Computed values: defect formation energy and outward shift of the neighbours of point defects in crystals that contain platinum

Here are 8 point defects in crystals that contain platinum. For each one the table gives the defect formation energy and outward shift of the neighbours. These are calculated values, from LDA runs in the unnamed code.

```
crystal     crystal structure                                                                   defect  defect formation energy (eV)  mean outward shift of neighbours (Å)
BaPtP                   P2_13                                             Pt vacancy, cell of 23 atoms                           2.1                                  0.12
Pt2SiGe                Pmc2_1               Pt vacancy (next to 4 Ge, 4 Pt and 2 Si), cell of 31 atoms                           1.4                                 -0.10
Cu4Pt                    R-3m                                             Pt vacancy, cell of 34 atoms                           1.2                                 -0.05
PdPtSiGe                   Pm               Ge vacancy (next to 2 Pd, 4 Pt and 2 Si), cell of 31 atoms                           1.2                                 -0.03
HgPt2Se3                P-3m1                                             Hg vacancy, cell of 35 atoms                           1.1                                  0.02
Nb2PtIrMo4                 Pm                        Mo-on-Nb antisite (site 2 of 2), cell of 32 atoms                           0.4                                 -0.02
MnCoNi3Pt3              P-4m2  Pt-on-Ni antisite (next to 2 Co, 2 Mn, 2 Ni and 6 Pt), cell of 32 atoms                           0.1                                  0.04
Fe3CoNiPt                P3m1  Co-on-Fe antisite (next to 3 Co, 6 Fe, 3 Ni and 2 Pt), cell of 36 atoms                          -0.1                                  0.00
```

Knowing the outward shift of the neighbours of a crystal here does not help to guess its defect formation energy. The outward shift of the neighbours ranges from -0.10 Å for the Pt vacancy in Pt2SiGe to 0.12 Å for the Pt vacancy in BaPtP. We treat neutral defects only. Their energies refer to exchange of atoms with the pure elements.